The following table contains calculated values: the formation energy and volume per atom of 9 crystals that contain silver, obtained with r2SCAN in GPAW.

```
crystal     structure  formation energy (eV/atom)  volume per atom (Å³)
Ag4Mo            I4/m                       0.461                  17.5
Al5AgWMo       P4/mmm                      -0.094                  15.4
AgSe3           Im-3m                       0.062                  21.2
Y3AgAs2Te2      P-4m2                      -1.118                  31.8
Ga2CuAgSe4        I-4                      -0.549                  23.4
GaCd2AgS4      Pmn2_1                      -0.734                  23.5
In2Ag3Sn       P4/mmm                       0.059                  20.8
NbAg             Pmma                       0.284                  17.4
Ag12Sn3Sb        Pmm2                       0.026                  19.0
```

In general, a higher formation energy goes together with a smaller volume per atom. AgSe3 and Al5AgWMo form an exception: with formation energy values of 0.062 eV/atom and -0.094 eV/atom, the volume per atom of AgSe3 (21.2 Å³) is larger than that of Al5AgWMo (15.4 Å³). Ag4Mo shows the highest formation energy in the table (0.461 eV/atom), while the lowest belongs to Y3AgAs2Te2 (-1.118 eV/atom).

These calculations do not determine whether every crystal listed can be made. Several exist only on paper.